## Calculated maximum atomic spin moment, degree of spin polarisation near the Fermi level, mean nearest-neighbour distance and density of crystals that contain copper

The table lists the maximum atomic spin moment, degree of spin polarisation near the Fermi level, mean nearest-neighbour distance and density of 6 crystals that contain copper, calculated with PBEsol in GPAW 26.7.0.

| crystal | structure | max. spin moment of an atom (μB) | degree of spin polarisation (%) | mean nearest-neighbour distance (Å) | density (g/cm³) |
|---|---|---|---|---|---|
| CoCu2SnSe4 | I-42m | 1.8 | 38 | 2.3745 | 5.889 |
| CoNiCu | P3m1 | 1.6 | 66 | 2.4400 | 9.325 |
| Co5CuAg2 | P3m1 | 1.7 | 59 | 2.4864 | 9.710 |
| Co7Cu | C2/m | 1.7 | 72 | 2.4372 | 9.322 |
| NiCu | Pmmn | 0.3 | 47 | 2.4576 | 9.328 |
| NiCu | P4/mmm | 0.6 | 59 | 2.4694 | 9.352 |

The density ranges from 5.889 g/cm³ for CoCu2SnSe4 to 9.710 g/cm³ for Co5CuAg2. Every crystal holds the same place in the order of mean nearest-neighbour distance as in the order of density.